# Films that contain nickel: work function and mean nearest-neighbour distance

For 17 films that contain nickel, the work function and mean nearest-neighbour distance were calculated with PBEsol, using VASP, and are given in the following table.

| crystal | crystal structure | film | work function (eV) | mean nearest-neighbour distance (Å) |
|---|---|---|---|---|
| NiP(001) | Pbca | 8.9 Å | 4.88 | 2.193 |
| CoNiSi2(010) | Pmc2_1 | 11.5 Å | 4.25 | 2.235 |
| TlNi2S2(100) | I4/mmm | 5.6 Å | 4.64 | 2.307 |
| NiGe(100) | Pnma | 5.3 Å | 4.53 | 2.329 |
| YNi2Si2(100) | I4/mmm | 3.9 Å | 4.32 | 2.337 |
| NiIrRuSi6(100) | Imm2 | 7.8 Å | 4.87 | 2.350 |
| NiRuSiGe(010) | Pmn2_1 | 11.0 Å | 4.62 | 2.350 |
| CoNiRu(11-20) | P3m1 | 3.8 Å | 4.52 | 2.351 |
| Ni2BiAs(11-20) | P-6m2 | 3.8 Å | 4.12 | 2.359 |
| Al4Ni3(110) | C2/m | 10.9 Å | 4.33 | 2.360 |
| AlNi2Si(110) | – | 8 Å, Si at the surface | 5.04 | 2.410 |
| Ni4AuPt(110) | – | 8 Å, Au at the surface | 5.16 | 2.421 |
| MnNi(110) | CsCl type | 6.1 Å | 4.65 | 2.432 |
| CoNiPt(0001) | – | 12 Å, Pt at the surface | 5.30 | 2.432 |
| AlNi(110) | CsCl type | 16.2 Å | 4.84 | 2.453 |
| Al3NiCu2(10-10) | – | 7 Å, Al at the surface | 4.40 | 2.459 |
| Al4Ni3Pt(100) | Cmmm | 8.7 Å | 4.27 | 2.462 |

Within this table, the mean nearest-neighbour distance and the work function show no clear relation. Of all crystals listed, Al4Ni3Pt(100) has the largest mean nearest-neighbour distance (2.462 Å) and NiP(001) the smallest (2.193 Å).